The following 12 crystals of space group P3m1 are listed with their Debye temperature and Young's modulus, as calculated in UPET 0.3.1 with PET-OMAD-S.

```
crystal,elastic Debye temperature (K),Young's modulus (GPa)
TiNb2Mo3N6,735.00,481
Ti2MoCN2,717.56,360
VSi3C4,880.79,309
Al2Ga3InN6,598.75,234
InBSbN,331.13,109
Al2InAs3,300.05,79
Al2BSb3,285.79,77
AlWAsC,238.04,69
Zn4Te3Se,229.64,62
GeSn2Te2Se,197.56,53
CuAuPdSn2,165.43,51
Mg3CdTeS3,241.25,41
```

As a tendency, Young's modulus is higher in crystals whose Debye temperature is higher. The tendency does not hold for Mg3CdTeS3 and Zn4Te3Se. Although the Debye temperature of Mg3CdTeS3 (241.25 K) is higher than that of Zn4Te3Se (229.64 K), its Young's modulus (41 GPa) is lower than that of Zn4Te3Se (62 GPa). Crystals that contain nitrogen (4 of them) average 296 GPa in Young's modulus. The remaining crystals average 93 GPa.